# Maximum shift of a host atom and defect formation energy of point defects in crystals that contain bromine

The table below lists maximum shift of a host atom and defect formation energy for 8 point defects in crystals that contain bromine. All values were calculated with r2SCAN+D3(BJ) in VASP.

```
crystal	crystal structure	defect	max. shift of a host atom (Å)	defect formation energy (eV)
BiSBr	Pnma	Br-on-S antisite, cell of 24 atoms	0.44	0.74
PtPBr	P3m1	Br-on-Pt antisite, cell of 27 atoms	0.57	1.35
IrRuBr6	P-31m	Br interstitial, cell of 25 atoms	2.00	1.69
BeBr2	Ibam	Xe interstitial, cell of 31 atoms	1.73	2.22
H6C6Br3N	P2_1/m	H vacancy (site 3 of 5), cell of 31 atoms	0.08	2.70
NaBiAsBr	R3m	Br vacancy, cell of 27 atoms	0.17	3.28
BiBrO	P4/nmm	Br vacancy, cell of 23 atoms	0.05	3.51
ZrBrN	Pmmn	Br vacancy, cell of 23 atoms	0.11	4.23
```

Defect formation energy and maximum shift of a host atom mostly move in opposite directions. Where the defect formation energy is higher, the maximum shift of a host atom is usually smaller. Against this, the Br interstitial in IrRuBr6 has a higher defect formation energy than the Br-on-S antisite in BiSBr (1.69 eV against 0.74 eV). Its maximum shift of a host atom, 2.00 Å, is larger than that of the Br-on-S antisite in BiSBr, 0.44 Å.

These are neutral defects. The energies are given for atoms exchanged with the pure elements.